**Computed elastic constant C33 and elastic constant C44 of selected crystals that contain cadmium**

Here we collect calculated elastic constant C33 and elastic constant C44 for 15 crystals that contain cadmium. The calculations used LDA and were run in SIESTA. The mean atomic mass in the table is not a result of the calculations. It follows directly from the formula.

```
crystal             mean atomic mass (u)  C33 (GPa)  C44 (GPa)
CdHgS2 (P4/mmm)                       94        159       29.5
CdHgS2 (P3m1)                         94        110       13.4
CdSiN2 (R3m)                          42        394       48.8
Mg2ZnCdO4 (R-3m)                      36        326       88.6
Cd2HgF6 (P-3m1)                       60        170       42.3
Mg2ZnCdO4 (P4/mmm)                    36        298       90.3
CdO (wurtzite)                        64         95       19.3
CdS (wurtzite)                        72        114       14.8
ZnCd2Se3 (P3m1)                       88        106       12.9
MgCdS2 (I-42d)                        50         85       27.4
CdSe (P6_3/mmc)                       96        103       17.5
MgCdHgTe3 (P3m1)                     120         66       10.4
ZnCdO2 (P-4m2)                        52        161       37.7
ZnCdSn2O4 (P4/mmm)                    60        219       35.8
MgCd2F6 (P-3m1)                       40        169       58.0
```

The elastic constant C33 ranges from 66 GPa for MgCdHgTe3 to 394 GPa for CdSiN2. Crystals with a higher elastic constant C44 mostly have a higher elastic constant C33 as well, though this is a tendency and not a strict rule. The trend does not hold for MgCdS2 and CdHgS2 (P3m1). The elastic constant C44 is 27.4 GPa for MgCdS2 and 13.4 GPa for CdHgS2 (P3m1), while the elastic constant C33 is 85 GPa and 110 GPa respectively, so the elastic constant C33 of MgCdS2 is lower.